## Poisson's ratio, maximum zone-centre phonon frequency without LO shift and transverse speed of sound of crystals of space group Pmm2

Using UPET 0.3.1 at the PET-OMAD-S level, we obtained the Poisson's ratio, maximum zone-centre phonon frequency without LO shift and transverse speed of sound of 11 crystals of space group Pmm2, as listed below.

```
crystal     Poisson's ratio  max. phonon at Γ, no LO shift (cm⁻¹)  transverse speed of sound (km/s)
TaSi5Ge6               0.34                                390.16                             2.421
WMoSiC                 0.35                                575.19                             2.823
AlTlAsP                0.30                                396.69                             2.230
Ta5NbN6                0.24                                597.04                             3.761
Ta2WMoP4               0.27                                422.09                             3.257
BeCdSeS                0.31                                513.77                             2.472
GaCu6Sn                0.34                                231.97                             2.237
YHf2Nb                 0.43                                159.70                             1.146
ZrNb3Si4               0.33                                431.00                             3.080
VWGe2                  0.32                                341.46                             2.614
Ti2TaMoSi4             0.34                                441.04                             2.964
```

At 597.04 cm⁻¹, the maximum zone-centre phonon frequency without LO shift of Ta5NbN6 is the highest in the table. That of YHf2Nb, 159.70 cm⁻¹, is the lowest. Across the table, maximum zone-centre phonon frequency without LO shift and transverse speed of sound broadly rise together. One departure from this trend involves WMoSiC and Ta2WMoP4: although the maximum zone-centre phonon frequency without LO shift of WMoSiC is higher (575.19 cm⁻¹ versus 422.09 cm⁻¹), its transverse speed of sound, 2.823 km/s, is lower than that of Ta2WMoP4, 3.257 km/s. In AlTlAsP and VWGe2 we find one more exception: AlTlAsP has the higher maximum zone-centre phonon frequency without LO shift (396.69 cm⁻¹ vs. 341.46 cm⁻¹), while its transverse speed of sound is lower (2.230 km/s vs. 2.614 km/s).